### Table of minimum direct gap and effective electron mass for crystals of three elements

This table gives the minimum direct gap and effective electron mass of 7 crystals of three elements. The values come from rSCAN calculations run in VASP. A prior relaxation with PBEsol provided the structures for these calculations.

| crystal | structure | minimum direct gap (eV) | electron mass (mₑ) |
|---|---|---|---|
| Zn3Cd2Te5 | R3m | 1.337 | 0.1 |
| Cu2ICl | P3m1 | 0.922 | 0.3 |
| Hf3Ge3N8 | P-6 | 2.080 | 0.3 |
| SnTeO4 | Cmmm | 2.077 | 0.4 |
| LaAlO3 | cubic perovskite | 4.152 | 0.5 |
| SiGeO4 | C2 | 4.800 | 0.6 |
| Zr2HfO6 | P-3m1 | 4.250 | 0.9 |

- The effective electron mass and the minimum direct gap tend to rise together. Where the effective electron mass is larger, the minimum direct gap is mostly larger too.
- Against the trend, the minimum direct gap of Cu2ICl is smaller than that of Zn3Cd2Te5, at 0.922 eV against 1.337 eV. This holds although the effective electron mass of Cu2ICl is larger, at 0.3 mₑ against 0.1 mₑ.
- The 4 crystals that contain oxygen have a mean minimum direct gap of 3.820 eV. The other crystals have a mean of 1.446 eV.